Films that contain selenium, calculated band gap, ionisation energy, surface energy and mean nearest-neighbour distance

Listed below are 8 films that contain selenium together with their band gap, ionisation energy, surface energy and mean nearest-neighbour distance. All values were calculated with LDA using the unnamed code.

\begin{tabular}{lrrrrrr}
\hline
crystal & crystal structure & film & band gap (eV) & ionisation energy (eV) & surface energy (J/m²) & mean nearest-neighbour distance (Å) \\
\hline
ZnCdSe2(11-20) & P3m1 & 4.1 Å & 2.335 & 6.1 & 0.361 & 2.388 \\
Cd2HgSeS2(010) & Cm & 8.3 Å & 1.143 & 5.9 & 0.422 & 2.466 \\
ZnCdTeSe(11-20) & R3m & 10.5 Å & 1.175 & 5.4 & 0.271 & 2.503 \\
ZnCd2Te2Se(010) & Imm2 & 10.9 Å & 1.012 & 5.3 & 0.399 & 2.591 \\
Te5Se(100) & C2 & 17.6 Å & 0.384 & 5.1 & 0.622 & 2.748 \\
Bi2SeO2(100) & I4/mmm & 7.7 Å & 1.370 & 5.0 & 0.716 & 2.294 \\
In4Se3(100) & Pnnm & 12.1 Å & 0.162 & 4.5 & 0.468 & 2.729 \\
Y4Te4SeS(100) & Imm2 & 8.9 Å & 0.468 & 4.3 & 0.717 & 2.792 \\
\hline
\end{tabular}

Crystals with a larger mean nearest-neighbour distance tend to have a smaller band gap. Y4Te4SeS(100) and In4Se3(100) go against this. Although the mean nearest-neighbour distance of Y4Te4SeS(100) (2.792 Å) is larger than that of In4Se3(100) (2.729 Å), a larger band gap is obtained for Y4Te4SeS(100): 0.468 eV against 0.162 eV. Of all crystals in the table, In4Se3(100) has the smallest band gap (0.162 eV) and ZnCdSe2(11-20) the largest (2.335 eV).